### Calculated distance to the site's neighbours, density of states near the Fermi level and change in volume per atom of point defects in crystals that contain tungsten

The table reports distance to the site's neighbours, density of states near the Fermi level and change in volume per atom for 6 point defects in crystals that contain tungsten. These values were not measured but calculated, with PBEsol in the unnamed code.

<table>
<tr><th>crystal</th><th>crystal structure</th><th>defect</th><th>mean distance to neighbours (Å)</th><th>DOS within 0.4 eV of the Fermi level (states/eV per atom)</th><th>change in volume (%)</th></tr>
<tr><td>Ta2NbW5</td><td>P2/m</td><td>12.5% Hf</td><td>2.81</td><td>0.6</td><td>0.43</td></tr>
<tr><td>WSi2</td><td>I4/mmm</td><td>Ir-doped, cell of 27 atoms</td><td>2.62</td><td>0.3</td><td>1.39</td></tr>
<tr><td>W</td><td>bcc</td><td>Ce-doped, cell of 32 atoms</td><td>2.76</td><td>0.5</td><td>1.08</td></tr>
<tr><td>WMo</td><td>CsCl type</td><td>12.5% Pb</td><td>2.82</td><td>0.6</td><td>2.66</td></tr>
<tr><td>WMoSi2Ge2</td><td>Amm2</td><td>Mn-doped, cell of 36 atoms</td><td>2.62</td><td>0.2</td><td>-0.87</td></tr>
<tr><td>WP2</td><td>Cmc2_1</td><td>4.17% C</td><td>1.88</td><td>0.2</td><td>-1.55</td></tr>
</table>

A broad positive relation between distance to the site's neighbours and density of states near the Fermi level is seen: the crystals with a larger distance to the site's neighbours mostly show a higher density of states near the Fermi level.